### Selected crystals that contain lead and their calculated band gap and volume per atom

This table gives calculated values of the band gap and volume per atom for 8 crystals that contain lead. The calculations used SCAN and were carried out in GPAW. The mean atomic mass requires no calculation of the crystal, since it is fixed by the chemical formula.

```
crystal,mean atomic mass (u),band gap (eV),volume per atom (Å³)
KPbBr3 (cubic perovskite),97,1.8,40.940
KPbCl3 (cubic perovskite),71,2.3,35.418
BaPb3 (Cu3Au type),190,0.0,32.892
CaPb (P4/mmm),124,0.0,29.281
PbSe (rock salt),143,0.5,29.124
LaSnPb2 (P4/mmm),168,0.0,28.968
YPb3 (Cu3Au type),178,0.0,28.082
CsKPbH6O6 (R3),32,2.7,11.976
```

The band gap and the mean atomic mass vary largely in opposite directions: a larger band gap usually coincides with a lower mean atomic mass. A counterexample is provided by PbSe and CaPb. With a band gap of 0.5 eV, PbSe exceeds the 0.0 eV of CaPb in this respect, yet its mean atomic mass is higher: 143 u, as opposed to 124 u for CaPb. A comparison of averages gives a mean band gap of 2.3 eV for the 3 crystals that contain potassium, against 0.1 eV for all other entries.